### Calculated elastic constant C11 and elastic constant C13 of crystals that contain cadmium

The table lists the elastic constant C11 and elastic constant C13 of 16 crystals that contain cadmium, calculated with PET-OMat-S in UPET.

| crystal | structure | C11 (GPa) | C13 (GPa) |
|---|---|---|---|
| CdCo2O3 | I-4m2 | 169.9 | 104.8 |
| CdCu2O3 | P6_3mc | 126.0 | 94.4 |
| Zn2CdO3 | P6_3mc | 151.6 | 86.3 |
| MnZnCd2O4 | P3m1 | 130.8 | 83.9 |
| CdGeN2 | P3m1 | 157.8 | 77.5 |
| TiCdCu2S4 | I-42m | 90.0 | 62.9 |
| CdRhGe3 | I4mm | 87.0 | 61.1 |
| Be4CdSe3S2 | I-4m2 | 135.0 | 51.7 |
| SrGa2CdPd | P4/nmm | 85.5 | 51.4 |
| CdHg4S5 | I-4m2 | 78.5 | 42.5 |
| CrCdSe2 | R3m | 64.8 | 37.7 |
| Cd2HgSe2S | P3m1 | 71.1 | 30.5 |
| Cd6TeSe5 | P3m1 | 62.1 | 28.8 |
| Cd2TeSe | R3m | 62.1 | 26.0 |
| MgCd4Te4Se | R3m | 57.2 | 23.6 |
| CdSnTeS | P4/mmm | 68.9 | 21.3 |

As a tendency, the elastic constant C11 grows with the elastic constant C13 across these crystals. Against this tendency, CdCu2O3 combines a higher elastic constant C13 than CdGeN2 (94.4 GPa against 77.5 GPa) with an elastic constant C11 that is lower (126.0 GPa against 157.8 GPa).

The highest elastic constant C13 in the table belongs to CdCo2O3 (104.8 GPa), the lowest to CdSnTeS (21.3 GPa). Be4CdSe3S2 and SrGa2CdPd have nearly the same elastic constant C13, 51.7 GPa and 51.4 GPa, but clearly different elastic constant C11: 135.0 GPa against 85.5 GPa. Some of these crystals exist only on paper, and calculations of this kind do not establish whether all of them can be made.